### Films with (001) faces that contain oxygen: electron affinity, ionisation energy, surface energy and band gap

This table gives calculated values of the electron affinity, ionisation energy, surface energy and band gap for 8 films with (001) faces that contain oxygen. The calculations used PBE as implemented in VASP.

\begin{tabular}{lrrrrrr}
\hline
crystal & crystal structure & film & electron affinity (eV) & ionisation energy (eV) & surface energy (J/m²) & band gap (eV) \\
\hline
LuNbO4(001) & P2\_1 & 10.7 Å & 1.32 & 3.81 & 1.71 & 2.50 \\
In2WO6(001) & P4\_2/mnm & 9.6 Å & 3.55 & 4.92 & 1.07 & 1.37 \\
TiO2(001) & rutile & 7.4 Å & 4.16 & 5.68 & 1.56 & 1.53 \\
YTaO4(001) & P2\_1/c & 7.5 Å & 2.13 & 6.09 & 0.93 & 3.96 \\
GaInO3(001) & C2/m & 11.9 Å & 5.99 & 6.47 & 1.27 & 0.48 \\
HfTiO4(001) & P2/c & 7.6 Å & 4.03 & 6.48 & 1.31 & 2.45 \\
AlGaO3(001) & C2/m & 22.4 Å & 5.51 & 6.98 & 1.94 & 1.48 \\
CaMoO4(001) & I4\_1/a & 5.8 Å & 3.82 & 7.44 & 0.35 & 3.62 \\
\hline
\end{tabular}

The band gap ranges from 0.48 eV for GaInO3(001) to 3.96 eV for YTaO4(001). Crystals with a larger electron affinity tend to have a smaller band gap. One counterexample is TiO2(001), whose electron affinity of 4.16 eV is larger than that of In2WO6(001) (3.55 eV), although its band gap, 1.53 eV, is larger than the 1.37 eV of In2WO6(001).